We calculated the lattice parameter b, lattice parameter a and density of 10 crystals of space group Fmm2 that contain bromine using PBE as implemented in GPAW, and the results are collected in the following table. It is usual for PBE to give slightly larger volumes than measured, and therefore slightly lower densities.

| crystal | b (Å) | a (Å) | density (g/cm³) |
|---|---|---|---|
| K2WBr3Cl3 | 10.477 | 10.01 | 3.7 |
| Cs2Cu2IBr5 | 11.442 | 11.40 | 4.4 |
| Cs2Ag2IBr5 | 11.543 | 11.52 | 4.6 |
| Cs2Au2Br3Cl3 | 11.693 | 11.04 | 4.8 |
| Cs2SnI3Br3 | 11.704 | 11.61 | 4.2 |
| K2Au2I3Br3 | 11.783 | 11.63 | 4.5 |
| Cs2Au2IBr5 | 11.872 | 11.44 | 5.1 |
| Cs2Au2I3Br3 | 11.999 | 11.72 | 5.2 |
| Na2SnI3Br3 | 12.023 | 10.85 | 3.1 |
| Cs2Au2I5Br | 12.483 | 11.86 | 5.2 |

The lattice parameter a ranges from 10.01 Å for K2WBr3Cl3 to 11.86 Å for Cs2Au2I5Br. Across the table, the density generally follows the lattice parameter a: where the lattice parameter a is larger, the density is usually higher too.

For Cs2SnI3Br3 and Cs2Au2Br3Cl3 the tendency does not hold. With 11.61 Å, the lattice parameter a of Cs2SnI3Br3 is larger than the 11.04 Å of Cs2Au2Br3Cl3, yet its density, 4.2 g/cm³, is lower than 4.8 g/cm³. Another case of this kind is K2Au2I3Br3, whose lattice parameter a of 11.63 Å exceeds the 11.44 Å of Cs2Au2IBr5, yet whose density of 4.5 g/cm³ is lower than the corresponding 5.1 g/cm³. The lattice parameter a shows no monotonic trend along the series Cs2Cu2IBr5 11.40 Å, Cs2Ag2IBr5 11.52 Å, Cs2Au2IBr5 11.44 Å, where only one element changes, moving down its group.